**Computed defect formation energy, outward shift of the neighbours and maximum shift of a host atom for point defects in crystals that contain tellurium**

For 9 point defects in crystals that contain tellurium, the defect formation energy, outward shift of the neighbours and maximum shift of a host atom were calculated with PET-OMat-S+D3(BJ). The calculations were performed with UPET, and the results are collected in the table.

```
crystal      crystal structure                                                      defect  defect formation energy (eV)  mean outward shift of neighbours (Å)  max. shift of a host atom (Å)
CdHgTeSe                  P3m1                                Se vacancy, cell of 35 atoms                         1.643                                -0.158                            2.0
Cd2TeSe                    R3m        Cd vacancy (next to 1 Se and 3 Te), cell of 27 atoms                         2.223                                -0.405                            0.4
CdHgTeS                   P3m1                                Hg vacancy, cell of 35 atoms                         1.607                                -0.151                            0.4
MnBi2Te2Se2               R-3m                         Mn-on-Te antisite, cell of 28 atoms                         2.249                                -0.390                            0.4
Bi3SbTe5S                   Pm                  Te vacancy (site 5 of 5), cell of 29 atoms                         1.422                                -0.138                            0.4
BiSb3Te3S3                   –    Bi-on-Te antisite (site 2 of 3), sheet, cell of 20 atoms                         0.718                                -0.087                            0.2
Mo2TeSeS2                 P3m1  Se-on-Mo antisite (next to 3 S and 3 Te), cell of 24 atoms                         4.158                                 0.138                            0.2
Mo4TeSe4S3                  Pm   Mo vacancy (next to 3 S, 1 Se and 2 Te), cell of 23 atoms                         4.386                                -0.049                            0.2
Cd3HgTe4                    Pm           Hg-on-Cd antisite (site 2 of 3), cell of 32 atoms                         0.548                                 0.009                            0.0
```

Of the crystals listed, the Se-on-Mo antisite in Mo2TeSeS2 has the largest outward shift of the neighbours (0.138 Å) and the Cd vacancy in Cd2TeSe the smallest outward shift of the neighbours (-0.405 Å). In general, a larger outward shift of the neighbours is accompanied by a smaller maximum shift of a host atom. One deviation from the trend is found when the Se vacancy in CdHgTeSe is compared with the Cd vacancy in Cd2TeSe: with a larger outward shift of the neighbours (-0.158 Å against -0.405 Å), the Se vacancy in CdHgTeSe nevertheless has a maximum shift of a host atom that is larger (2.0 Å against 0.4 Å). When the crystals are divided according to whether they contain sulfur, the mean outward shift of the neighbours is -0.057 Å for the 5 that do and -0.236 Å for those that do not. Defect energies are reported for neutral defects, with atoms exchanged with the pure elements.